The 13 point defects in crystals that contain lithium in the table come with their outward shift of the neighbours, maximum shift of a host atom and defect formation energy. These are PBE results from VASP.

```
crystal         crystal structure                                                defect  mean outward shift of neighbours (Å)  max. shift of a host atom (Å)  defect formation energy (eV)
LiNbO3                        R3c                   Li-on-Nb antisite, cell of 40 atoms                                 0.146                            0.2                          11.9
Ba3Na2SrLi2H12              P-4m2                          Li vacancy, cell of 39 atoms                                 0.076                            0.4                           3.6
Li2CdGeO4                  C222_1            O vacancy (next to 1 Ge), cell of 31 atoms                                −0.123                            0.5                           3.3
CsLiSO4                      P6_3             O vacancy (5-fold site), cell of 27 atoms                                −0.148                            0.3                           3.1
LiAgCl2                      P3m1  Cl vacancy (next to 3 Ag and 1 Li), cell of 35 atoms                                −0.351                            0.7                           2.4
NaLiO                    P6_3/mmc                          Na vacancy, cell of 23 atoms                                −0.090                            0.3                           2.2
LiCu2P2                    I4/mmm                   Cu-on-Li antisite, cell of 25 atoms                                 0.014                            0.3                           1.9
Li2Zn                         R3m            Li vacancy (site 1 of 2), cell of 26 atoms                                −0.034                            0.1                           0.6
LiMgSb               half-Heusler                   Mg-on-Li antisite, cell of 48 atoms                                 0.155                            0.2                           0.5
Li                            bcc                          Li vacancy, cell of 31 atoms                                −0.176                            0.2                           0.5
LiYAlSi2                     Imm2                   Li-on-Al antisite, cell of 35 atoms                                −0.011                            0.1                           0.0
Li3BrCl2                     P3m1     Cl-on-Br antisite (site 1 of 2), cell of 36 atoms                                −0.128                            0.1                          −0.5
Li2MnCl4                   I4/mmm                   Li-on-Mn antisite, cell of 28 atoms                                 0.057                            0.1                          −0.7
```

The highest defect formation energy in the table belongs to the Li-on-Nb antisite in LiNbO3, at 11.9 eV. The lowest belongs to the Li-on-Mn antisite in Li2MnCl4, at −0.7 eV. In this table, defect formation energy and maximum shift of a host atom tend to rise together. Compare the Li-on-Nb antisite in LiNbO3 (defect formation energy 11.9 eV, maximum shift of a host atom 0.2 Å) with the Cl vacancy in LiAgCl2 (defect formation energy 2.4 eV, maximum shift of a host atom 0.7 Å). Here the crystal with the higher defect formation energy has the smaller maximum shift of a host atom. Averaged over the 4 crystals that contain oxygen, the defect formation energy is 5.1 eV. For the rest it is 0.9 eV. Defect energies are given for atoms exchanged with the pure elements. The defects themselves are neutral.